For 9 crystals of space group C2/c, density, formation energy and mean nearest-neighbour distance were calculated with MACE at the MACE-MPA-0 level, and the results are collected below. The mean atomic mass is not a calculated result but follows from the formula.

| crystal | density (g/cm³) | mean atomic mass (u) | formation energy (eV/atom) | mean nearest-neighbour distance (Å) |
|---|---|---|---|---|
| Al2SiO5 | 3.87 | 20 | −3.00 | 1.798 |
| Al2O3 | 2.82 | 20 | −3.07 | 1.798 |
| NaGaSi2O6 | 3.73 | 24 | −2.60 | 1.741 |
| ZrTi2N3 | 6.00 | 38 | −1.71 | 2.135 |
| YSc2In2N5 | 6.21 | 48 | −1.01 | 2.279 |
| Ta2O5 | 8.48 | 63 | −3.02 | 1.909 |
| LaBiO4 | 7.47 | 69 | −2.16 | 2.167 |
| Hf2N2O | 10.57 | 80 | −2.29 | 2.081 |
| RbBiO2 | 5.82 | 82 | −1.49 | 2.308 |

- Looking across the table, mean nearest-neighbour distance and formation energy tend to rise together, although the trend is not strict.
- For Ta2O5 and NaGaSi2O6, things go the other way: Ta2O5 leads in mean nearest-neighbour distance with 1.909 Å against 1.741 Å, but its formation energy is lower, at −3.02 eV/atom compared with −2.60 eV/atom.
- Among these crystals, RbBiO2 has the largest mean nearest-neighbour distance (2.308 Å) and NaGaSi2O6 the smallest (1.741 Å).